### Band gap and mean nearest-neighbour distance for a set of crystals of 5 elements

Calculations with PBEsol in the unnamed code provided the band gap and mean nearest-neighbour distance of 8 crystals of 5 elements, which are summarized in the table below. Unlike the other columns, the mean atomic mass is taken from the formula and not from the calculations.

```
crystal                band gap (eV)  mean nearest-neighbour distance (Å)  mean atomic mass (u)
Al3InSbAs2P (Amm2)             0.000                               2.6001                  62.3
ScGeBiTe2S2 (Pmm2)             0.000                               2.5990                  92.3
Ga2In2Sb2AsP (Cm)              0.000                               2.5377                  89.8
CdCuAgSnSe4 (I-4)              0.000                               2.4665                  89.8
ZnCu2GeTeSe3 (P1)              0.000                               2.4087                  78.7
MgZnSiGeP4 (I-4)               1.213                               2.3127                  39.3
BaCa3Nb2Al2O12 (I4mm)          1.023                               2.0528                  34.5
KLiTaNbO6 (R3)                 2.710                               1.9928                  41.6
```

The largest mean nearest-neighbour distance in the table belongs to Al3InSbAs2P, at 2.6001 Å, and the smallest to KLiTaNbO6, at 1.9928 Å. There is a general tendency for the band gap to be smaller in crystals whose mean nearest-neighbour distance is larger. Against this trend, MgZnSiGeP4 has a larger mean nearest-neighbour distance than BaCa3Nb2Al2O12 (2.3127 Å versus 2.0528 Å), and still the band gap of MgZnSiGeP4 is larger: 1.213 eV against 1.023 eV.